In this example we look at 7 sheets that contain hafnium. For each of them the table gives the mean nearest-neighbour distance and work function, all calculated with PBE using CP2K.

| crystal | mean nearest-neighbour distance (Å) | work function (eV) |
|---|---|---|
| Hf2Te3Se | 2.7899 | 4.9 |
| ZrHfTe2Se2 | 2.7567 | 5.0 |
| Zr3HfSn4Se16 | 2.7217 | 6.1 |
| Hf3TaSe8 | 2.6466 | 5.1 |
| HfNbSe4 | 2.6463 | 5.1 |
| HfTiSe4 | 2.6085 | 5.4 |
| HfNbS4 | 2.5150 | 6.2 |

Of all the crystals listed, HfNbS4 has the largest work function (6.2 eV) and Hf2Te3Se the smallest (4.9 eV). In most cases, the crystal with the larger mean nearest-neighbour distance of a pair is also the one whose work function is smaller, so one property tends to fall as the other rises. An exception can be found in Zr3HfSn4Se16 and HfNbSe4. With 2.7217 Å, Zr3HfSn4Se16 has a larger mean nearest-neighbour distance than HfNbSe4 with 2.6463 Å, yet its work function (6.1 eV) is larger than the work function of HfNbSe4 (5.1 eV).